### Results for crystals that contain oxygen: formation energy, band gap, mean nearest-neighbour distance and effective hole mass

Calculations were carried out with VASP at the PBE level for 6 crystals that contain oxygen. The formation energy, band gap, mean nearest-neighbour distance and effective hole mass obtained are listed below.

```
crystal    structure  formation energy (eV/atom)  band gap (eV)  mean nearest-neighbour distance (Å)  hole mass (mₑ)
KAu3O2         P-3m1                       -0.39           1.74                               2.3293             0.6
LaH3O3        P6_3/m                       -1.95           3.66                               1.2020             1.1
Sr3ZnPtO6       R-3c                       -2.03           2.50                               2.1860             1.8
ZrZnB2O6         R-3                       -2.51           4.04                               1.5394             1.3
LuNbSi2O8      I-4m2                       -2.89           2.72                               1.7244             3.5
HfTiO4        P2_1/c                       -3.28           2.12                               1.9864             2.7
```

A tendency is observed for the band gap to be smaller where the mean nearest-neighbour distance is larger. Sr3ZnPtO6 goes against this: its mean nearest-neighbour distance is larger than that of HfTiO4 (2.1860 Å against 1.9864 Å), yet its band gap is larger (2.50 eV against 2.12 eV). Of all entries, ZrZnB2O6 has the largest band gap and KAu3O2 the smallest, with 4.04 eV and 1.74 eV respectively. The band gaps from PBE are in most cases smaller than those found by measurement.